Crystals that contain lutetium: volume per atom, band gap and density

The table below lists the volume per atom, band gap and density of 18 crystals that contain lutetium, calculated with r2SCAN in GPAW 26.7.0. Unlike the other columns, the mean atomic mass comes from the formula alone and not from the calculations.

<table>
<tr><th>crystal</th><th>structure</th><th>volume per atom (Å³)</th><th>band gap (eV)</th><th>density (g/cm³)</th><th>mean atomic mass (u)</th></tr>
<tr><td>LuAu</td><td>CsCl type</td><td>21.54</td><td>0.000</td><td>14.333</td><td>186.0</td></tr>
<tr><td>LuPtBi</td><td>half-Heusler</td><td>24.23</td><td>0.000</td><td>13.229</td><td>193.0</td></tr>
<tr><td>LuAuSi</td><td>P-6m2</td><td>19.09</td><td>0.000</td><td>11.599</td><td>133.3</td></tr>
<tr><td>LuYCuOs</td><td>F-43m</td><td>19.31</td><td>0.000</td><td>11.127</td><td>129.4</td></tr>
<tr><td>Lu2Pd2Sn</td><td>P4/mbm</td><td>20.82</td><td>0.000</td><td>10.871</td><td>136.3</td></tr>
<tr><td>LuCuSn</td><td>P6_3mc</td><td>20.43</td><td>0.000</td><td>9.678</td><td>119.1</td></tr>
<tr><td>LuH2</td><td>fluorite</td><td>10.36</td><td>0.000</td><td>9.459</td><td>59.0</td></tr>
<tr><td>LuTlSe2</td><td>R-3m</td><td>27.93</td><td>1.254</td><td>7.987</td><td>134.3</td></tr>
<tr><td>Ba2LuNbO6</td><td>Fm-3m</td><td>14.78</td><td>3.513</td><td>7.175</td><td>63.9</td></tr>
<tr><td>LuScAl2O6</td><td>Fm-3m</td><td>9.66</td><td>2.131</td><td>6.356</td><td>37.0</td></tr>
<tr><td>Lu2H2C</td><td>I-4m2</td><td>19.66</td><td>0.748</td><td>6.148</td><td>72.8</td></tr>
<tr><td>LuSc3N</td><td>Pm-3m</td><td>19.72</td><td>0.000</td><td>5.455</td><td>64.8</td></tr>
<tr><td>LuAl3N4</td><td>P3m1</td><td>11.88</td><td>3.339</td><td>5.451</td><td>39.0</td></tr>
<tr><td>LuScAl2Se6</td><td>P2_1/c</td><td>23.33</td><td>0.811</td><td>5.322</td><td>74.8</td></tr>
<tr><td>LuYSi2O7</td><td>C2</td><td>12.84</td><td>5.390</td><td>5.080</td><td>39.3</td></tr>
<tr><td>NaLuS2</td><td>R-3m</td><td>21.62</td><td>2.696</td><td>5.032</td><td>65.5</td></tr>
<tr><td>LuVS4</td><td>I4_1/amd</td><td>23.13</td><td>0.797</td><td>4.237</td><td>59.0</td></tr>
<tr><td>Cs2LiLuCl6</td><td>Fm-3m</td><td>28.18</td><td>5.859</td><td>3.892</td><td>66.0</td></tr>
</table>

Although their densities are close (5.455 g/cm³ for LuSc3N, 5.451 g/cm³ for LuAl3N4), the band gaps of LuSc3N and LuAl3N4 differ clearly: 0.000 eV against 3.339 eV. Taken as a whole, the table shows a tendency for the band gap to be smaller in crystals whose density is higher. Not every pair follows the pattern. For Ba2LuNbO6 and LuVS4, the densities are 7.175 g/cm³ and 4.237 g/cm³, so Ba2LuNbO6 has the higher density, yet the band gaps are 3.513 eV and 0.797 eV, and the band gap of Ba2LuNbO6 is the larger one. The tendency is broken again by LuTlSe2 and LuSc3N. With 7.987 g/cm³, the density of LuTlSe2 is higher than the 5.455 g/cm³ of LuSc3N, whereas its band gap is larger, at 1.254 eV compared with 0.000 eV.